### Crystals of two elements and their calculated maximum atomic spin moment, degree of spin polarisation near the Fermi level and density of states near the Fermi level

The maximum atomic spin moment, degree of spin polarisation near the Fermi level and density of states near the Fermi level given here for 8 crystals of two elements were obtained by calculation, with PBEsol as the method and CP2K 2026.2 as the code. A prior relaxation with r2SCAN provided the crystal structures on which these calculations are based. The mean atomic mass is taken from the chemical formula and does not depend on the calculations.

| crystal | max. spin moment of an atom (μB) | degree of spin polarisation (%) | mean atomic mass (u) | DOS within 0.2 eV of the Fermi level (states/eV per atom) |
|---|---|---|---|---|
| FeNi (CsCl type) | 2.820 | 80 | 57 | 1.554 |
| LuCo5 (P6/mmm) | 1.581 | 80 | 78 | 1.486 |
| Fe7Ru (Fm-3m) | 2.731 | 36 | 61 | 1.416 |
| FePd (CsCl type) | 3.456 | 83 | 81 | 1.400 |
| ZrMn2 (cubic Laves) | 1.194 | 49 | 67 | 1.109 |
| LuNi5 (P6/mmm) | 0.331 | 22 | 78 | 1.070 |
| FeCo (CsCl type) | 2.738 | 55 | 57 | 0.676 |
| Fe3As (Pm-3n) | 2.462 | 53 | 61 | 0.607 |

As a broad tendency, the crystals with a larger maximum atomic spin moment are also the ones with a higher degree of spin polarisation near the Fermi level, though not in every case. A counterexample appears with Fe7Ru and LuCo5: with 2.731 μB against 1.581 μB, Fe7Ru has the larger maximum atomic spin moment, and still its degree of spin polarisation near the Fermi level is lower, at 36 % compared with 80 %.